For 12 crystals of space group Amm2, the table gives the volume per atom and density of states near the Fermi level as calculated with PBE. The calculations were run in VASP 6.6.1.

\begin{tabular}{lrr}
\hline
crystal & volume per atom (Å³) & DOS within 0.2 eV of the Fermi level (states/eV per atom) \\
\hline
FeCoB2 & 7.87 & 0.627 \\
TiCrH & 10.11 & 0.806 \\
Nb3Ru2C2N3 & 10.64 & 0.434 \\
Zn3CuO4 & 12.28 & 0.388 \\
Fe2CoNiPd2 & 12.86 & 0.803 \\
TiWO5 & 13.29 & 0.080 \\
LaNiC2 & 14.01 & 0.524 \\
Zn3AlPt3Si & 14.85 & 0.279 \\
TiAl4Cu & 15.18 & 0.334 \\
Zn3AlInPt3 & 15.81 & 0.291 \\
GeSn4C3 & 19.54 & 0.112 \\
Y2GaIn2As & 23.59 & 0.367 \\
\hline
\end{tabular}

Of all the crystals here, TiCrH has the highest density of states near the Fermi level (0.806 states/eV per atom), while TiWO5 has the lowest (0.080 states/eV per atom). The volume per atom and the density of states near the Fermi level mostly move in opposite directions here: when the volume per atom is larger, the density of states near the Fermi level tends to be lower. This does not hold for Y2GaIn2As and TiWO5. Although Y2GaIn2As has a larger volume per atom, 23.59 Å³ against 13.29 Å³, its density of states near the Fermi level of 0.367 states/eV per atom is higher than the 0.080 states/eV per atom of TiWO5.

The densities here are probably a little too low, since PBE usually gives volumes slightly larger than measured. Some of these crystals exist only on paper, and calculations like these don't show which of them can actually be made.